# Computed mean nearest-neighbour distance and band gap of crystals of space group Cmcm that contain nitrogen

The table below collects the mean nearest-neighbour distance and band gap of 11 crystals of space group Cmcm that contain nitrogen, all of which were calculated at the PBEsol level with Quantum ESPRESSO.

| crystal | mean nearest-neighbour distance (Å) | band gap (eV) |
|---|---|---|
| ScZr3N | 2.369 | 0.00 |
| BiCN2F | 1.683 | 1.50 |
| Ca3VN3 | 2.066 | 0.57 |
| VPb3N3 | 2.092 | 0.00 |
| Ca2AuN | 2.491 | 0.00 |
| Ti2NbN3 | 2.103 | 0.00 |
| Nb3N5 | 1.983 | 0.70 |
| Zr2HfN3 | 2.248 | 0.00 |
| Ta3N5 | 1.995 | 1.14 |
| LaCN2F | 1.757 | 2.60 |
| Mg3VN3 | 1.951 | 0.51 |

In most of these crystals a larger mean nearest-neighbour distance is matched by a smaller band gap, although this holds as a tendency rather than a rule. One departure from the trend concerns Ta3N5 and Mg3VN3. Although the mean nearest-neighbour distance of Ta3N5 is larger, at 1.995 Å compared with 1.951 Å, its band gap is larger, 1.14 eV against 0.51 eV.